The table below lists the elastic constant C33, formation energy and transverse speed of sound of 8 crystals of space group I-4m2. All values were calculated with LDA in GPAW 26.7.0.

```
crystal,C33 (GPa),formation energy (eV/atom),transverse speed of sound (km/s)
Al2BAs2P,175,-0.206,3.9
Si2Ge3Sn,122,0.063,3.2
AlGa2SbP2,113,-0.325,3.1
Al3SbAs2,100,-0.338,3.0
Al2GaSbAs2,103,-0.283,2.9
Al3Sb2As,88,-0.235,2.8
BeCd2Te2S,84,-0.431,2.0
MgHg2Te3,53,-0.379,1.4
```

The two ends of the formation energy column are Si2Ge3Sn, whose value of 0.063 eV/atom is the highest, and BeCd2Te2S, whose value of −0.431 eV/atom is the lowest. The formation energy mostly follows the elastic constant C33, so that a higher elastic constant C33 tends to come with a higher formation energy. This does not hold for AlGa2SbP2 and Al3Sb2As. Although AlGa2SbP2 has the higher elastic constant C33 of the two (113 GPa against 88 GPa), its formation energy is lower, at −0.325 eV/atom against −0.235 eV/atom.